**Calculated band gap and reflectance at 589 nm for crystals of three elements**

The table below lists the band gap and reflectance at 589 nm of 12 crystals of three elements, all calculated with mBJ in VASP 6.6.1. We took the crystal structures as relaxed beforehand with HSE06.

| crystal | band gap (eV) | reflectance at 589 nm (%) |
|---|---|---|
| LaYO3 (cubic perovskite) | 1.8 | 21.70 |
| TiSnO3 (P4mm) | 1.6 | 18.98 |
| GeSnO3 (cubic perovskite) | 2.8 | 18.09 |
| LaInO3 (cubic perovskite) | 1.8 | 15.30 |
| LaAlO3 (cubic perovskite) | 4.2 | 12.35 |
| Mg3BN3 (P4/mmm) | 1.3 | 11.96 |
| Mg3ZnS4 (P-43m) | 4.5 | 10.90 |
| SrSnO3 (I4/mcm) | 3.5 | 8.77 |
| Sc2Ge2O7 (C2/m) | 5.8 | 7.60 |
| Mg5CdO6 (P-6m2) | 3.4 | 5.31 |
| GeCO4 (I-4) | 7.5 | 4.85 |
| CaHF (half-Heusler) | 7.1 | 4.02 |

As a rule of thumb for this table, the reflectance at 589 nm is lower in crystals whose band gap is larger. GeSnO3 and Mg3BN3 go against this. Although GeSnO3 has the larger band gap of the two, 2.8 eV against 1.3 eV, its reflectance at 589 nm is higher, 18.09 % against 11.96 %.

The largest band gap belongs to GeCO4 (7.5 eV). The smallest band gap belongs to Mg3BN3 (1.3 eV). The 3 crystals that contain germanium have a mean band gap of 5.4 eV, the others one of 3.2 eV.